Calculated net spin moments per atom for crystals of two elements

Using CP2K 2026.2 at the PBE level, we computed the net spin moments per atom of 9 crystals of two elements. The table collects these results. The structures used here were not relaxed with the same method: they had been relaxed with PBEsol beforehand. The column with the mean atomic mass comes straight from the formula, not from the calculations.

| crystal | structure | net moment per atom (μB) | mean atomic mass (u) |
|---|---|---|---|
| CoF2 | rutile | 0.000 | 32.31 |
| Fe3O4 | I4_1md | 0.000 | 33.08 |
| FeCl3 | ReO3 type | 0.000 | 40.55 |
| ZrV | CsCl type | 0.000 | 71.08 |
| Cu2Ru | antifluorite | 0.605 | 76.05 |
| TaCo2 | cubic Laves | 0.225 | 99.61 |
| FeSb3 | Im-3 | 0.240 | 105.28 |
| Ag2Ru | antifluorite | 0.626 | 105.60 |
| Ta2Co | antifluorite | 0.287 | 140.28 |

In most cases, the crystal with the larger net spin moment per atom also has the higher mean atomic mass. Cu2Ru and FeSb3 go against this. The net spin moment per atom is larger for Cu2Ru (0.605 μB) than for FeSb3 (0.240 μB), whereas the mean atomic mass of Cu2Ru, 76.05 u, is lower than that of FeSb3, 105.28 u.